The table below lists the substitution energy, change in volume per atom, density of states near the Fermi level and distance to the site's neighbours of 10 antimony-doped crystals. I calculated all values with PBE+D3(BJ) in GPAW.

| crystal | crystal structure | defect | substitution energy (eV) | change in volume (%) | DOS within 0.4 eV of the Fermi level (states/eV per atom) | mean distance to neighbours (Å) |
|---|---|---|---|---|---|---|
| TiSnSe4 | P2/m | Sb-doped, cell of 24 atoms | 0.3 | 0.129 | 0.34 | 2.747 |
| ZrSnSe4 | P2/m | Sb-doped, −3% biaxial strain in the (100) plane, cell of 24 atoms | 0.4 | 0.251 | 0.23 | 2.722 |
| TiSnSe2S2 | P2/m | Sb-doped, cell of 24 atoms | 0.4 | 0.170 | 0.29 | 2.650 |
| NbWTe2Se2 | P3m1 | Sb-doped, cell of 24 atoms | 0.8 | -0.759 | 0.46 | 2.928 |
| ZrHfTe3Se | P3m1 | Sb-doped, cell of 36 atoms | 1.3 | -0.544 | 0.33 | 2.870 |
| HfTiSe3S | P3m1 | Sb-doped, cell of 24 atoms | 1.8 | 0.286 | 0.31 | 2.808 |
| TaSe2 | P6_3mc | Sb-doped, cell of 36 atoms | 1.9 | -0.447 | 0.66 | 2.818 |
| HfNbS4 | P2/m | Sb-doped, cell of 24 atoms | 2.5 | 4.271 | 0.27 | 2.614 |
| HfW3S8 | P-6m2 | Sb-doped, cell of 36 atoms | 4.4 | 2.895 | 0.20 | 2.621 |
| TaMoS4 | P-6m2 | Sb-doped, cell of 24 atoms | 4.5 | 1.434 | 0.31 | 2.921 |

A larger distance to the site's neighbours tends to come with a higher density of states near the Fermi level here, although the pattern is not strict. Compare Sb-doped TaMoS4 with Sb-doped TiSnSe4: with distance to the site's neighbours values of 2.921 Å and 2.747 Å, the distance to the site's neighbours of Sb-doped TaMoS4 is larger. Its density of states near the Fermi level, however, is lower, at 0.31 states/eV per atom against 0.34 states/eV per atom. The distance to the site's neighbours of Sb-doped HfTiSe3S (2.808 Å) is close to that of Sb-doped TaSe2 (2.818 Å). Their densities of states near the Fermi level, 0.31 states/eV per atom and 0.66 states/eV per atom, differ clearly.

Each defect is neutral, and its energy counts atoms as exchanged with the pure elements.